Results for density and elastic constant C11 of crystals of two elements

In the table that follows, 7 crystals of two elements are listed together with their density and elastic constant C11, as calculated with RPBE in VASP.

```
crystal           density (g/cm³)  C11 (GPa)
TiN (rock salt)               5.3     541.78
CrN (rock salt)               5.9     376.11
AlCo (CsCl type)              6.0     264.97
NbP (I4_1md)                  6.3     313.30
PbS (rock salt)               7.1     113.76
AlRu (CsCl type)              7.7     306.54
ZnCu (CsCl type)              7.9     108.49
```

In general, a higher elastic constant C11 is accompanied by a lower density, although the relation is not strict. Comparison of NbP with AlCo shows a departure from this pattern. The elastic constant C11 of NbP is higher (313.30 GPa compared with 264.97 GPa), whereas its density is higher (6.3 g/cm³ compared with 6.0 g/cm³).

It is known that RPBE usually overestimates volumes slightly. The densities are correspondingly slightly too low.